Using the unnamed code with r2SCAN, Fermi velocity and c-axis Drude plasma energy were calculated for 9 crystals of space group P-6m2. The table gives the results.

| crystal | mean Fermi velocity (×10⁵ m/s) | c-axis Drude plasma energy (eV) |
|---|---|---|
| TiWN2 | 2.597 | 1.246 |
| TiAl2Cu | 4.188 | 1.780 |
| BaAlGe | 4.863 | 2.449 |
| HfTaCu2 | 3.050 | 4.301 |
| TaNbSi2 | 4.133 | 5.769 |
| VRuGe | 4.253 | 6.197 |
| RhRu3 | 5.677 | 6.261 |
| Cu3Pt | 8.751 | 6.296 |
| NbRuGe | 6.005 | 6.830 |

In general, c-axis Drude plasma energy and Fermi velocity go up together here, with a few departures. HfTaCu2 and TiAl2Cu go against this: HfTaCu2 has the higher c-axis Drude plasma energy (4.301 eV against 1.780 eV), yet its Fermi velocity is lower, 3.050 ×10⁵ m/s against 4.188 ×10⁵ m/s.

Splitting the table, the 3 crystals that contain ruthenium give a mean c-axis Drude plasma energy of 6.429 eV, and the remaining ones 3.640 eV. The c-axis Drude plasma energy ranges from 1.246 eV for TiWN2 to 6.830 eV for NbRuGe.